Crystals that contain germanium: minimum direct gaps from calculations

What you see in the table are the minimum direct gaps of 8 crystals that contain germanium, calculated with PBE+rVV10L using VASP 6.6.1. The crystal structures were relaxed beforehand with rVV10, and these calculations start from those structures. The mean atomic mass is just the formula's atomic masses averaged, so it is not an output of the calculations.

```
crystal,minimum direct gap (eV),mean atomic mass (u)
GeSnO2 (P4mm),2.01,55.8
Ge3Sn5O8 (Cm),1.93,58.7
GeSnS2 (Pmc2_1),1.30,63.9
Ge2SeS (Pmc2_1),1.24,64.1
GeSnSe2 (Pmc2_1),0.88,87.3
GeSb2Te2Se2 (R3m),0.50,104.2
ScGe2SbTe5 (P3m1),0.47,105.6
Ge2BiSbTe5 (P3m1),0.45,123.8
```

Here the mean atomic mass and the minimum direct gap put the crystals in opposite orders, from first to last. Of all the crystals here, GeSnO2 has the largest minimum direct gap, at 2.01 eV, and Ge2BiSbTe5 has the smallest, at 0.45 eV. A quick split helps here: the 3 crystals that contain tellurium come to 0.47 eV in mean minimum direct gap, the others to 1.47 eV.